Here we have calculated the band gaps for 8 crystals that contain oxygen, using PBE+D3 as the method and PySCF 2.15.1 as the program, and collected the results in a table. For these calculations we started from crystal structures that had been relaxed with PBE. The mean atomic mass is listed only for comparison, since it can be found from the formula without any calculation.

```
crystal                    mean atomic mass (u)  band gap (eV)
Bi2SeO2 (I4/mmm)                          105.8           0.37
AlGa2InO6 (R3)                             37.7           2.31
GeO2 (P3_121)                              34.9           3.16
GeO2 (P3_221)                              34.9           3.16
Al2O3 (R-3c)                               20.4           5.72
SrSnO3 (cubic perovskite)                  50.9           0.73
ZnO (P4_2/mnm)                             40.7           0.76
ZnO (rock salt)                            40.7           0.70
```

In most cases, the crystal with the higher mean atomic mass of a pair is also the one whose band gap is smaller, so one property tends to fall as the other rises. We should not expect the rule to hold for every pair. For SrSnO3 and ZnO (rock salt), the mean atomic mass values are 50.9 u and 40.7 u, so SrSnO3 has the higher one, but the band gap values are 0.73 eV and 0.70 eV, and the band gap of SrSnO3 is larger. Of all the crystals listed, Al2O3 has the largest band gap (5.72 eV) and Bi2SeO2 the smallest (0.37 eV).